The table holds calculated effective hole mass and band gap. It covers 15 crystals that contain germanium. The calculations used PBE in Quantum ESPRESSO. The mass column needs no calculation. The formula fixes it.

```
crystal,structure,hole mass (mₑ),band gap (eV),mean atomic mass (u)
Ge4Te3Se,R3m,0.086,0.343,94.0
GePb2SeS2,P3m1,0.185,0.502,105.0
Si13Ge,R3m,0.219,0.559,31.3
Si9Ge,R3m,0.207,0.570,32.5
Lu2Ge2O5,P-3m1,1.684,0.811,63.9
K2Hg3Ge2Se8,C2,1.053,1.009,97.1
ZrGe3O8,P2/m,1.644,1.205,36.4
Ti2Ge3SnO9,P4/mmm,1.384,1.411,38.4
HfSi3Ge2N8,Cm,0.638,1.483,37.1
TiGeO3,Amm2,0.776,2.107,33.7
HfGeO4,P2_1/c,1.902,2.407,52.5
TiBe2GeO6,R3,2.509,3.085,23.5
Si6GeSnO16,C2/m,1.361,3.153,25.7
ZrSi2GeN4O2,P1,3.043,3.218,30.8
SiGeO4,P6_3,2.183,4.225,27.5
```

ZrSi2GeN4O2 has the largest effective hole mass in the table, 3.043 mₑ. Ge4Te3Se has the smallest effective hole mass, 0.086 mₑ. There is a positive tendency. Where the band gap is larger, the effective hole mass is mostly larger too. Compare TiGeO3 and Lu2Ge2O5. The band gap of TiGeO3 is larger: 2.107 eV against 0.811 eV. But its effective hole mass is smaller: 0.776 mₑ against 1.684 mₑ. The mean effective hole mass is 1.832 mₑ for the 9 crystals that contain oxygen, and 0.398 mₑ for the rest.